Maximum zone-centre phonon frequency without LO shift, mean nearest-neighbour distance and Young's modulus for a set of crystals of space group F-43m

The table below gives calculated values of the maximum zone-centre phonon frequency without LO shift, mean nearest-neighbour distance and Young's modulus for 9 crystals of space group F-43m. All calculations used PET-OMat-S as implemented in UPET.

| crystal | max. phonon at Γ, no LO shift (cm⁻¹) | mean nearest-neighbour distance (Å) | Young's modulus (GPa) |
|---|---|---|---|
| LaGdCo4 | 217 | 2.695 | 23 |
| MgHfTlAg | 194 | 3.007 | 58 |
| Ta4FeS8 | 409 | 2.383 | 65 |
| ErYCdHg | 119 | 3.221 | 66 |
| ErAg4Re | 271 | 2.868 | 90 |
| CoCuAgMo | 214 | 2.616 | 97 |
| AlCoNiIr | 324 | 2.531 | 149 |
| YScIr4 | 233 | 2.799 | 230 |
| ScZrPt4 | 260 | 2.806 | 233 |

At 409 cm⁻¹, the maximum zone-centre phonon frequency without LO shift of Ta4FeS8 is the highest in the table. That of ErYCdHg, 119 cm⁻¹, is the lowest. A larger mean nearest-neighbour distance mostly goes together with a lower maximum zone-centre phonon frequency without LO shift. For ErAg4Re and CoCuAgMo, the trend does not hold: the mean nearest-neighbour distance is 2.868 Å for ErAg4Re and 2.616 Å for CoCuAgMo, whereas the maximum zone-centre phonon frequency without LO shift is 271 cm⁻¹ and 214 cm⁻¹, respectively, so the maximum zone-centre phonon frequency without LO shift of ErAg4Re is higher.